Calculations with the unnamed plane-wave code at the PBEsol level yielded the elastic constant C13 and elastic constant C12 reported below for 11 crystals of four elements.

\begin{tabular}{lrr}
\hline
crystal & C13 (GPa) & C12 (GPa) \\
\hline
KLiMnCl6 (P312) & 10.4 & 12.2 \\
AlGaInSb3 (P3m1) & 26.9 & 31.4 \\
Y4InAgHg2 (R-3m) & 44.8 & 54.8 \\
MgCu3Se2S2 (P3m1) & 56.8 & 70.0 \\
ScAl2InN4 (P3m1) & 115.9 & 113.1 \\
TiTaVAl5 (P4/mmm) & 73.1 & 134.1 \\
Y2CdSiO6 (R-3) & 61.7 & 145.0 \\
Al5AgWMo (P4/mmm) & 77.6 & 151.5 \\
ZrHfRuN3 (P3m1) & 193.7 & 194.9 \\
Ti2TaNbC4 (P4/mmm) & 114.9 & 200.5 \\
Nb2Cr2CN (P4mm) & 157.7 & 228.5 \\
\hline
\end{tabular}

- The elastic constant C12 ranges from 12.2 GPa for KLiMnCl6 to 228.5 GPa for Nb2Cr2CN.
- A higher elastic constant C13 is mostly found in crystals whose elastic constant C12 is also higher.
- This trend does not hold for every pair, however. Of Y2CdSiO6 and ScAl2InN4, Y2CdSiO6 has the higher elastic constant C12 (145.0 GPa against 113.1 GPa), yet its elastic constant C13 (61.7 GPa) is lower than that of ScAl2InN4 (115.9 GPa).
- Averaged over the 3 crystals that contain nitrogen, the elastic constant C12 is 178.8 GPa, compared with 99.9 GPa for the others.